## Crystals of space group R-3m: density of states at the Fermi level, formation energy, density and volume per atom

The 6 crystals of space group R-3m in the following table were each treated with PBEsol in the unnamed plane-wave code, and the table shows the calculated density of states at the Fermi level, formation energy, density and volume per atom.

| crystal | DOS at the Fermi level (states/eV per atom) | formation energy (eV/atom) | density (g/cm³) | volume per atom (Å³) |
|---|---|---|---|---|
| ErNbC2 | 1.728 | -0.4777 | 9.503 | 12.4 |
| YTaC2 | 0.168 | -0.5748 | 9.502 | 12.8 |
| FeCuSi4 | 0.330 | -0.2313 | 4.830 | 13.3 |
| ErZrC2 | 1.817 | -0.4261 | 8.634 | 13.6 |
| CuPdSi4 | 0.283 | -0.0928 | 5.135 | 15.2 |
| Zn6As3P | 0.182 | 0.0527 | 5.577 | 19.3 |

There is a general tendency for the volume per atom to rise with the formation energy: a higher formation energy mostly goes with a larger volume per atom. The trend does not hold everywhere. Compare ErNbC2 and YTaC2, with a formation energy of -0.4777 eV/atom and -0.5748 eV/atom respectively. Although ErNbC2 has the higher formation energy, its volume per atom of 12.4 Å³ is smaller than the 12.8 Å³ found for YTaC2. The volume per atom ranges from 12.4 Å³ for ErNbC2 to 19.3 Å³ for Zn6As3P. For the 3 crystals that contain carbon, the mean volume per atom comes to 12.9 Å³. For all other crystals it is 15.9 Å³.